Below are volume per atom and formation energy for 14 crystals that contain palladium. The values come from PET-OMAD-S calculations run in UPET.

| crystal | structure | volume per atom (Å³) | formation energy (eV/atom) |
|---|---|---|---|
| PdTe2 | Pa-3 | 23.82 | −0.2964 |
| HfAlPd2 | P4/mmm | 15.70 | −0.7841 |
| AuPd3 | Cu3Au type | 15.12 | −0.0509 |
| Pd2SiGe | P2_1/c | 15.15 | −0.5748 |
| PdPb4 | Ccce | 27.06 | −0.1260 |
| GaPd2 | Pnma | 14.32 | −0.6713 |
| Pd5PtGe3 | Amm2 | 14.84 | −0.5674 |
| PdPtBiSb | P3m1 | 21.39 | −0.3659 |
| LaAl2Pd2 | P4/nmm | 19.21 | −0.8329 |
| SrPdTe | I4_1md | 26.47 | −1.1168 |
| PdGe | zinc blende | 21.30 | 0.0687 |
| PdPt | C2/m | 14.72 | −0.0378 |
| ZrPdSi2 | Pmn2_1 | 15.39 | −0.7443 |
| ZnPdPb8 | P2/c | 27.64 | −0.0262 |

PdGe has the highest formation energy in the table, 0.0687 eV/atom. SrPdTe has the lowest, −1.1168 eV/atom. No clear link between formation energy and volume per atom appears here.